Calculated work function, density of states near the Fermi level and surface energy of films with (10-10) faces

The table below gives calculated work function, density of states near the Fermi level and surface energy for 19 films with (10-10) faces, obtained with PBE as implemented in SIESTA.

<table>
<tr><th>crystal</th><th>crystal structure</th><th>film</th><th>work function (eV)</th><th>DOS within 0.2 eV of the Fermi level (states/eV per atom)</th><th>surface energy (J/m²)</th></tr>
<tr><td>CoIr(10-10)</td><td>NiAs type</td><td>9.2 Å</td><td>4.7</td><td>1.48</td><td>2.697</td></tr>
<tr><td>FeSe(10-10)</td><td>wurtzite</td><td>6.8 Å</td><td>4.6</td><td>1.18</td><td>-0.210</td></tr>
<tr><td>Co2Pd(10-10)</td><td>CdI2 type</td><td>11.4 Å</td><td>4.5</td><td>1.07</td><td>2.127</td></tr>
<tr><td>Os(10-10)</td><td>hcp</td><td>11.9 Å</td><td>4.9</td><td>0.91</td><td>3.671</td></tr>
<tr><td>Hf2S(10-10)</td><td>P6_3/mmc</td><td>8.8 Å</td><td>3.4</td><td>0.87</td><td>2.206</td></tr>
<tr><td>Nb2CO(10-10)</td><td>R-3m</td><td>4.6 Å</td><td>3.9</td><td>0.68</td><td>2.366</td></tr>
<tr><td>HfW5N6(10-10)</td><td>P-31m</td><td>13.0 Å</td><td>3.9</td><td>0.53</td><td>2.497</td></tr>
<tr><td>HfTa2C3(10-10)</td><td>P-3m1</td><td>5.5 Å</td><td>4.2</td><td>0.53</td><td>3.814</td></tr>
<tr><td>ZrTiN2(10-10)</td><td>R-3m</td><td>5.4 Å</td><td>3.3</td><td>0.52</td><td>2.662</td></tr>
<tr><td>NbC(10-10)</td><td>NiAs type</td><td>16.2 Å</td><td>3.2</td><td>0.48</td><td>2.597</td></tr>
<tr><td>Zr3HfNb2C3N3(10-10)</td><td>P31m</td><td>9.5 Å</td><td>3.0</td><td>0.46</td><td>2.941</td></tr>
<tr><td>Hf2TiC3(10-10)</td><td>P-3m1</td><td>11.2 Å</td><td>3.3</td><td>0.44</td><td>3.908</td></tr>
<tr><td>Hf2TiCN2(10-10)</td><td>P-3m1</td><td>8.3 Å</td><td>3.3</td><td>0.42</td><td>2.822</td></tr>
<tr><td>TiVC2(10-10)</td><td>R-3m</td><td>3.5 Å</td><td>3.6</td><td>0.42</td><td>2.962</td></tr>
<tr><td>GaSe(10-10)</td><td>NiAs type</td><td>13.3 Å</td><td>4.9</td><td>0.37</td><td>0.336</td></tr>
<tr><td>Zr2TiN3(10-10)</td><td>P-3m1</td><td>11.0 Å</td><td>3.1</td><td>0.36</td><td>2.624</td></tr>
<tr><td>TaNb2C3(10-10)</td><td>P-3m1</td><td>5.5 Å</td><td>3.7</td><td>0.36</td><td>3.233</td></tr>
<tr><td>Ta2NbC3(10-10)</td><td>P-3m1</td><td>5.5 Å</td><td>4.0</td><td>0.35</td><td>3.362</td></tr>
<tr><td>Pd2Si(10-10)</td><td>P-62m</td><td>22.6 Å</td><td>4.5</td><td>0.22</td><td>1.497</td></tr>
</table>

The values of surface energy span from -0.210 J/m² (FeSe(10-10)) up to 3.908 J/m² (Hf2TiC3(10-10)). There is no discernible trend connecting surface energy with work function in this set.

CoIr(10-10) (2.697 J/m²) and ZrTiN2(10-10) (2.662 J/m²) are almost matched in surface energy, yet their work function differs noticeably, at 4.7 eV and 3.3 eV respectively. The mean surface energy is 3.470 J/m² for the 3 crystals that contain tantalum and 2.356 J/m² for those that do not.